**Crystals that contain titanium, calculated mean nearest-neighbour distance and density**

Below are 15 crystals that contain titanium with their mean nearest-neighbour distance and density. All values were calculated with r2SCAN using GPAW 26.7.0.

| crystal | structure | mean nearest-neighbour distance (Å) | density (g/cm³) |
|---|---|---|---|
| Ca2TiRuO6 | I4/m | 2.044 | 4.781 |
| Cs4TiSe4 | P-43m | 2.955 | 4.005 |
| Ti2Pd3 | Cmcm | 2.631 | 8.905 |
| Rb2TiCl6 | Fm-3m | 2.613 | 2.893 |
| HfTi3O8 | Immm | 1.966 | 5.667 |
| Ti2Ni | antifluorite | 2.520 | 5.206 |
| TiVWC2 | R3m | 2.092 | 9.136 |
| Hf2TiCN2 | P-3m1 | 2.229 | 10.924 |
| ZrHf2TiO8 | Pmmm | 2.040 | 7.119 |
| TiSi | Pnma | 2.478 | 4.269 |
| Ti3NbSi4Ge4 | C2 | 2.552 | 5.894 |
| Sr2TiRuO6 | P4/mmm | 2.114 | 5.783 |
| TiAlRu2 | Heusler | 2.626 | 8.251 |
| Hf4TiTaNb2Si8 | Cmmm | 2.628 | 8.541 |
| HfTiPb2O6 | I4mm | 2.056 | 9.143 |

Of all entries, Hf2TiCN2 has the highest density, at 10.924 g/cm³, and Rb2TiCl6 the lowest, at 2.893 g/cm³. No clear link between mean nearest-neighbour distance and density appears here. Ti2Pd3 (mean nearest-neighbour distance 2.631 Å) and Rb2TiCl6 (mean nearest-neighbour distance 2.613 Å) are close in mean nearest-neighbour distance but differ clearly in density, 8.905 g/cm³ against 2.893 g/cm³. The 5 crystals that contain hafnium have a mean density of 8.279 g/cm³, the others one of 5.912 g/cm³.